This table covers 8 crystals of space group Fm-3m. For each crystal it gives density, lattice parameter a and band gap. The values come from MS2 calculations run in GPAW 26.7.0.

```
crystal    density (g/cm³)   a (Å)  band gap (eV)
AlCu3                7.510  5.7738            0.0
V3Al                 5.439  6.0331            0.0
Mo3Si                8.983  6.1588            0.0
Li3Sb                3.438  6.5063            0.9
Na3Sb                3.071  7.4445            1.0
BaSrHf2O6            7.884  8.2970            3.9
Rb2SiF6              3.443  8.4519            7.8
Cs2SiF6              3.843  8.9004            7.7
```

As a rule, the lattice parameter a is larger in crystals whose band gap is larger. Rb2SiF6 and Cs2SiF6 are an example of an exception. Although the band gap of Rb2SiF6 is larger, at 7.8 eV against 7.7 eV, its lattice parameter a is smaller, at 8.4519 Å against 8.9004 Å. The mean band gap is 5.2 eV for the 3 crystals that contain silicon and 1.2 eV for all others.